The table lists the density, density of states near the Fermi level and volume per atom of 9 crystals that contain nickel, calculated with revPBE in SIESTA.

```
crystal           density (g/cm³)  DOS within 0.2 eV of the Fermi level (states/eV per atom)  volume per atom (Å³)
SrNiSO (Pmmm)                4.26                                                        0.7                 18.94
Al2Ni (P2_1/m)               4.52                                                        0.5                 13.79
V2NiS4 (C2/m)                4.46                                                        0.8                 15.35
Ni2Cu2Ir (R-3m)             11.64                                                        1.1                 12.46
NiAs (NiAs type)             7.42                                                        0.7                 14.96
NiRuSi4 (R-3m)               5.16                                                        0.4                 14.60
NiP2 (Pnnm)                  4.68                                                        0.3                 14.27
NiAs2 (Pnnm)                 6.65                                                        0.4                 17.37
CoNi2Si6 (P-3m1)             4.75                                                        0.2                 13.40
```

In this table the volume per atom and the density of states near the Fermi level show no clear relation. The highest density of states near the Fermi level belongs to Ni2Cu2Ir and the lowest density of states near the Fermi level to CoNi2Si6.